None of the numbers below were measured. The elastic constant C11, elastic constant C13 and shear modulus of these 12 crystals of space group P3m1 were calculated with MACE-MPA-0 in MACE.

<table>
<tr><th>crystal</th><th>C11 (GPa)</th><th>C13 (GPa)</th><th>shear modulus (GPa)</th></tr>
<tr><td>LiGaS2</td><td>76.81</td><td>24</td><td>21.63</td></tr>
<tr><td>ZnCdHgSe3</td><td>66.62</td><td>29</td><td>14.65</td></tr>
<tr><td>Zn6TeSe4S</td><td>88.02</td><td>32</td><td>23.87</td></tr>
<tr><td>Si5Sn</td><td>127.21</td><td>46</td><td>35.64</td></tr>
<tr><td>Be3HgSeS3</td><td>111.19</td><td>48</td><td>36.36</td></tr>
<tr><td>LaGd3S6</td><td>96.12</td><td>54</td><td>17.58</td></tr>
<tr><td>TiAlRh</td><td>155.85</td><td>66</td><td>30.81</td></tr>
<tr><td>ZnSiCS</td><td>168.40</td><td>74</td><td>48.92</td></tr>
<tr><td>Hf2SnPb3O9</td><td>239.97</td><td>77</td><td>64.75</td></tr>
<tr><td>Mg3Zn2HgO6</td><td>159.71</td><td>78</td><td>30.80</td></tr>
<tr><td>ZrNbN</td><td>307.49</td><td>118</td><td>61.67</td></tr>
<tr><td>TiCr3Mo4N8</td><td>568.75</td><td>236</td><td>167.19</td></tr>
</table>

A higher elastic constant C11 mostly comes with a higher elastic constant C13. Si5Sn and LaGd3S6 go against this trend. Si5Sn has the higher elastic constant C11 (127.21 GPa against 96.12 GPa), yet its elastic constant C13 is lower, at 46 GPa against 54 GPa. Of all the crystals here, TiCr3Mo4N8 has the highest elastic constant C13 (236 GPa) and LiGaS2 the lowest (24 GPa).